**Comparing crystals that contain indium by volume per atom, density and band gap**

In this example, the unnamed code and PBEsol were used to calculate the volume per atom, density and band gap for 11 crystals that contain indium, and the results are collected in the table below. The column with the mean atomic mass is worked out from the formula and is not an output of the calculations.

| crystal | mean atomic mass (u) | volume per atom (Å³) | density (g/cm³) | band gap (eV) |
|---|---|---|---|---|
| Al11InO17 (P6_3/mmc) | 24 | 10.757 | 3.6 | 3.752 |
| Al2InB2N5 (R3m) | 26 | 9.513 | 4.5 | 0.968 |
| Al2GaInN4 (P-42m) | 37 | 11.826 | 5.2 | 1.883 |
| ScInO3 (R-3c) | 42 | 12.206 | 5.7 | 1.943 |
| Na5In3O4 (C2/m) | 44 | 17.215 | 4.2 | 0.000 |
| Al3InAs3P (Pm) | 56 | 23.386 | 4.0 | 1.264 |
| CaInAsO (P6_3mc) | 61 | 20.883 | 4.9 | 0.756 |
| Ga3InAs2N2 (P3m1) | 63 | 17.594 | 5.9 | 0.000 |
| AlInSbAs3 (Imm2) | 81 | 27.965 | 4.8 | 0.000 |
| In2TlP3 (P3m1) | 88 | 25.963 | 5.6 | 0.000 |
| AlIn2SbAs2 (P3m1) | 88 | 28.403 | 5.1 | 0.000 |

As a general pattern, the band gap tends to be smaller where the mean atomic mass is higher. Some crystals may not follow it. Exceptions do occur, such as ScInO3 compared with Al2InB2N5. With 42 u against 26 u, ScInO3 has the higher mean atomic mass, but its band gap (1.943 eV) is larger than that of Al2InB2N5 (0.968 eV).